### Calculated maximum zone-centre phonon frequency without LO shift, elastic constant C12 and lattice parameter a for crystals with the half-Heusler structure that contain germanium

For this comparison I took 9 crystals with the half-Heusler structure that contain germanium and calculated their maximum zone-centre phonon frequency without LO shift, elastic constant C12 and lattice parameter a with PET-OMAD-S, using UPET.

| crystal | max. phonon at Γ, no LO shift (cm⁻¹) | C12 (GPa) | a (Å) |
|---|---|---|---|
| MgInGe | 173.3 | 47 | 6.6048 |
| LiTlGe | 227.4 | 31 | 6.4174 |
| MgCdGe | 205.0 | 41 | 6.3817 |
| LiInGe | 258.2 | 28 | 6.2911 |
| AlAgGe | 227.6 | 76 | 6.1102 |
| HfPtGe | 180.8 | 129 | 6.1052 |
| LiAlGe | 332.1 | 33 | 5.9560 |
| LiGaGe | 312.4 | 33 | 5.9383 |
| NbRhGe | 247.1 | 148 | 5.9052 |

I see a general tendency for the lattice parameter a to be smaller when the maximum zone-centre phonon frequency without LO shift is higher. It is a tendency, not a law. The tendency does not hold for LiTlGe compared with HfPtGe. Although the maximum zone-centre phonon frequency without LO shift of LiTlGe is higher (227.4 cm⁻¹ against 180.8 cm⁻¹), its lattice parameter a, 6.4174 Å, is larger than the 6.1052 Å of HfPtGe. Here only one element changes, going down a group, and the maximum zone-centre phonon frequency without LO shift drops at each step: LiAlGe 332.1 cm⁻¹, LiGaGe 312.4 cm⁻¹, LiInGe 258.2 cm⁻¹, LiTlGe 227.4 cm⁻¹.